Volumes per atom of crystals of space group P-62m

The following table contains calculated values of volumes per atom for 19 crystals of space group P-62m. The calculations were carried out in UPET 0.3.1 with PET-OMat-S. The mean atomic mass is not calculated in the same way as the other columns. It is obtained from the formula alone.

```
crystal     volume per atom (Å³)  mean atomic mass (u)
CaAs                        26.9                    58
Cs3NbAl2B3                  26.1                    64
LaInAu                      25.9                   150
CaMgCuS3                    21.0                    37
YAgGe                       20.9                    90
Zr6Sn2B                     20.9                    88
CaAgP                       20.2                    60
HfReSi                      15.9                   131
FePtAs                      14.9                   109
Ti6Si2B                     14.7                    39
PtRu2                       14.4                   132
VFeGe                       13.2                    60
TaNbWC3                     11.9                    82
Ta2CN                       11.9                    97
NbN                         11.8                    53
WN                          11.0                    99
RuN                         10.8                    58
Ta2CrN3                     10.8                    76
NbV2N3                      10.3                    39
```

In this table, volume per atom and mean atomic mass are not related in any clear way. For the 6 crystals that contain nitrogen, the volume per atom averages 11.1 Å³. The remaining crystals average 19.0 Å³.